# Computed distance to the site's neighbours and change in volume per atom of point defects in crystals that contain selenium

The following table reports calculated values of the distance to the site's neighbours and change in volume per atom for 10 point defects in crystals that contain selenium, obtained at the PET-OMat-S+D3(BJ) level in UPET 0.3.1.

| crystal | crystal structure | defect | mean distance to neighbours (Å) | change in volume (%) |
|---|---|---|---|---|
| Ga2TeSe | P-6m2 | S-doped, cell of 32 atoms | 2.3780 | -1.63 |
| W4SeS7 | P3m1 | Cl-doped, cell of 36 atoms | 2.5076 | 0.23 |
| W4Se7S | P3m1 | Br-doped, cell of 36 atoms | 2.6080 | 0.12 |
| W3MoSe2S6 | Pm | Br-doped, cell of 24 atoms | 2.6147 | 1.33 |
| ZrSn2SeS5 | P3m1 | As-doped, cell of 36 atoms | 2.7120 | -0.03 |
| Sn2Se3S | Pc | 25% Sb | 2.7265 | -0.91 |
| Ga2In6Se5S3 | Pm | 10% Br | 2.7451 | 1.01 |
| Cd5Te2Se2S | R3m | 6.67% In | 2.7547 | 0.52 |
| BiAsTe2Se | R3m | 14.3% P | 2.8287 | -0.51 |
| BiSbSe3 | R3m | Ge-doped, cell of 35 atoms | 2.8429 | -1.26 |

The change in volume per atom spans the range from -1.63 % for S-doped Ga2TeSe to 1.33 % for Br-doped W3MoSe2S6. Across the table, the change in volume per atom and the distance to the site's neighbours appear largely unrelated.